Using FLEUR at the PBEsol level, we have calculated the densities of states near the Fermi level of 10 crystals of space group I4mm that contain nickel. The results are collected in the table below. Prior to these calculations, all structures were relaxed using PBE. Values of the mean atomic mass are derived from the formula rather than from the calculations.

| crystal | mean atomic mass (u) | DOS within 0.2 eV of the Fermi level (states/eV per atom) |
|---|---|---|
| NiCuRh | 75.0 | 1.3 |
| FeCoNi | 57.8 | 1.3 |
| TiNiCu | 56.7 | 0.5 |
| Fe2Co2Ni3 | 57.9 | 1.0 |
| CoNiCu | 60.4 | 0.9 |
| LaAl3Ni | 55.7 | 0.6 |
| CoNiRuSi6 | 43.0 | 0.4 |
| NbNiWSi6 | 56.0 | 0.2 |
| NiPt3Si4 | 94.5 | 0.2 |
| MnFeNi | 56.5 | 1.4 |

Comparing LaAl3Ni with MnFeNi, the mean atomic mass is almost unchanged (55.7 u and 56.5 u), yet the density of states near the Fermi level separates them clearly, with 0.6 states/eV per atom and 1.4 states/eV per atom. No clear relationship between the mean atomic mass and the density of states near the Fermi level emerges from this table.